The table lists the band gap, ionisation energy, surface energy and electron affinity of 17 films that contain cadmium, calculated with r2SCAN in VASP 6.6.1.

| crystal | crystal structure | film | band gap (eV) | ionisation energy (eV) | surface energy (J/m²) | electron affinity (eV) |
|---|---|---|---|---|---|---|
| MgZn3CdSe5(100) | Imm2 | 8.2 Å | 2.2 | 5.99 | 0.415 | 3.7 |
| HgCdTe2(11-20) | P3m1 | 6.9 Å | 1.7 | 5.52 | 0.188 | 3.8 |
| CdHg2Te3(11-20) | P3m1 | 4.6 Å | 1.8 | 5.34 | 0.155 | 3.6 |
| BaCdAsF(100) | P4/nmm | 4.4 Å | 1.1 | 3.72 | 0.645 | 2.6 |
| ZnCdSeS(11-20) | R3m | 4.0 Å | 2.7 | 6.20 | 0.271 | 3.5 |
| Mg2Zn2CdTe5(010) | Imm2 | 8.9 Å | 2.4 | 5.71 | 0.323 | 3.3 |
| Zn2CdHg2Te5(010) | Imm2 | 8.9 Å | 1.2 | 5.24 | 0.216 | 4.0 |
| Ga4CdBi4S(010) | R3m | 8.9 Å | 0.7 | 4.52 | 0.347 | 3.8 |
| CdTiO3(10-11) | R-3 | 4.3 Å | 2.7 | 6.06 | 1.132 | 3.3 |
| CdS(10-10) | wurtzite | 3.6 Å | 2.4 | 5.96 | 0.342 | 3.6 |
| CdPbSeS(11-20) | P3m1 | 8.1 Å | 1.8 | 5.59 | 0.332 | 3.8 |
| CdSn2As2(11-20) | R-3m | 6.1 Å | 0.2 | 4.32 | 0.577 | 4.1 |
| Cd2Sn3O8(110) | C2/m | 10.9 Å | 1.5 | 6.96 | 1.169 | 5.4 |
| ZnCd4Te4Se(11-20) | R3m | 6.7 Å | 1.9 | 5.57 | 0.293 | 3.7 |
| CdAg2SiTe4(100) | I-42m | 6.3 Å | 1.8 | 5.33 | 0.224 | 3.6 |
| In4CdSb4S(11-20) | R3m | 9.1 Å | 1.2 | 4.96 | 0.379 | 3.8 |
| Mg3ZnCd2Te6(010) | Cm | 13.6 Å | 2.3 | 5.77 | 0.335 | 3.5 |

Crystals that contain magnesium (3 of them) have an average band gap of 2.3 eV, and the others one of 1.6 eV. Where the ionisation energy is higher, the band gap is mostly larger too. Compare Cd2Sn3O8(110) with Mg2Zn2CdTe5(010): the ionisation energy is 6.96 eV and 5.71 eV respectively, so Cd2Sn3O8(110) has the higher ionisation energy, yet its band gap is smaller (1.5 eV against 2.4 eV).